The table lists mean nearest-neighbour distance, effective hole mass, elastic constant C13 and band gap for 6 crystals that contain selenium. All values were calculated with r2SCAN+D3(BJ)-ATM in the unnamed plane-wave code.

```
crystal      structure  mean nearest-neighbour distance (Å)  hole mass (mₑ)  C13 (GPa)  band gap (eV)
Ga3InTeSe3        P3m1                                2.528             0.3          9          0.817
Ga3InTe2Se2       P3m1                                2.560             0.3         10          0.598
In4TeSeS2         P3m1                                2.638             0.4         11          0.620
SnSeS             P3m1                                2.629             0.7         10          1.255
WMoSe2S2         P-6m2                                2.466             0.8          9          0.913
MoTeSe             R3m                                2.599             1.1         13          0.862
```

Crystals with a larger mean nearest-neighbour distance mostly have a higher elastic constant C13 as well. The trend is not strict. Take In4TeSeS2 and MoTeSe. In4TeSeS2 has the larger mean nearest-neighbour distance, 2.638 Å against 2.599 Å. But its elastic constant C13 is lower, 11 GPa against 13 GPa.